Calculated mean nearest-neighbour distance and surface energy of films with (0001) faces

For this part of the work we calculated the mean nearest-neighbour distance and surface energy of 13 films with (0001) faces, using SevenNet-0 as implemented in SevenNet 0.13.0, and the results are collected in the table below.

```
crystal,crystal structure,film,mean nearest-neighbour distance (Å),surface energy (J/m²)
Zr2Ta3(0001),R-3m,9.8 Å,2.748,1.81
Nb2Mn(0001),P-3m1,11.4 Å,2.596,2.19
Y(0001),hcp,11.1 Å,3.548,0.54
Co(0001),hcp,18.1 Å,2.470,1.82
Ni(0001),hcp,6.1 Å,2.475,1.68
Y2O3(0001),R-3c,10.1 Å,2.185,1.25
Zr(0001),P6/mmm,5.2 Å,2.847,1.49
LiHg3(0001),P6_3/mmc,7.2 Å,3.105,0.16
Re(0001),P6_3/mmc,11.2 Å,2.697,2.19
SiO2(0001),P3_121,5.5 Å,1.582,2.22
Cd(0001),hcp,15.9 Å,3.037,0.30
Na(0001),hcp,6.2 Å,3.673,0.09
HfNi3(0001),P6_3/mmc,6.4 Å,2.493,1.76
```

- The largest mean nearest-neighbour distance in the table belongs to Na(0001) (3.673 Å), and the smallest to SiO2(0001) (1.582 Å).
- Looking across the table, the mean nearest-neighbour distance and the surface energy mostly move in opposite directions, so that a larger mean nearest-neighbour distance usually comes with a lower surface energy.
- This tendency does not hold everywhere. Re(0001) has a larger mean nearest-neighbour distance than Y2O3(0001) (2.697 Å against 2.185 Å), yet its surface energy of 2.19 J/m² is higher than the 1.25 J/m² of Y2O3(0001).